Calculation of elastic constant C11 and effective electron mass for crystals of space group I-4

For 11 crystals of space group I-4, the elastic constant C11 and effective electron mass were calculated with PBE using Quantum ESPRESSO, and the values are given below.

| crystal | C11 (GPa) | electron mass (mₑ) |
|---|---|---|
| SiGeO4 | 70.89 | 0.56 |
| ZnGaInTe4 | 41.68 | 0.10 |
| BeCdSi2P4 | 131.10 | 0.35 |
| Sc2CdS4 | 29.04 | 0.81 |
| AlInCdTe4 | 34.44 | 0.13 |
| LiCdPO4 | 83.21 | 0.57 |
| CsLiTeO4 | 45.90 | 0.78 |
| Si9Pb | 140.09 | 0.27 |
| ScAl2InN4 | 223.18 | 0.30 |
| GaInCdSe4 | 42.22 | 0.12 |
| SiGe5N8 | 274.81 | 0.24 |

Across these crystals, the effective electron mass gives no clear indication of the elastic constant C11. The mean elastic constant C11 is 40.67 GPa for the 3 crystals that contain tellurium and 124.32 GPa for all others.